**Calculated Debye temperature, effective hole mass and shear modulus for crystals that contain gallium**

Here are Debye temperature, effective hole mass and shear modulus for 15 crystals that contain gallium. Every value was calculated with LDA, using VASP.

```
crystal,elastic Debye temperature (K),hole mass (mₑ),shear modulus (GPa)
GaB2PN2 (I-4m2),968.72,0.33,172
Sc2AlGaO6 (P-6m2),714.88,1.10,99
Y2Al3GaN6 (P3m1),692.36,0.55,115
Sc5GaN6 (P-62m),594.59,0.37,72
AlGaIn2N4 (Pm),512.39,0.36,81
Al4GaP5 (Imm2),511.65,0.32,48
Al2GaIn3N6 (P31m),511.49,0.39,77
Ga2CS (P3m1),466.07,0.36,61
Al3Ga3As5P (P3m1),375.85,0.17,44
Al4GaAs5 (Imm2),374.79,0.21,42
Ga5SbAs2P2 (I-4m2),350.57,0.11,45
Ga3InSbP3 (R3m),336.60,0.34,41
Ga3SbAsP (Imm2),330.94,0.07,43
Al2Ga2InAs5 (Imm2),328.80,0.13,39
Mg2GaAgTe4 (I-42m),183.50,0.29,15
```

For Mg2GaAgTe4 the Debye temperature is 183.50 K, the lowest in the set, whereas GaB2PN2 reaches 968.72 K, the highest. By and large, the Debye temperature is higher for crystals whose shear modulus is higher. Not every crystal follows the trend. For Y2Al3GaN6 the shear modulus is 115 GPa, higher than the 99 GPa of Sc2AlGaO6, and still its Debye temperature (692.36 K) is lower than that of Sc2AlGaO6 (714.88 K). Splitting the table, the 5 crystals that contain nitrogen average 655.91 K in Debye temperature, and the others 397.37 K.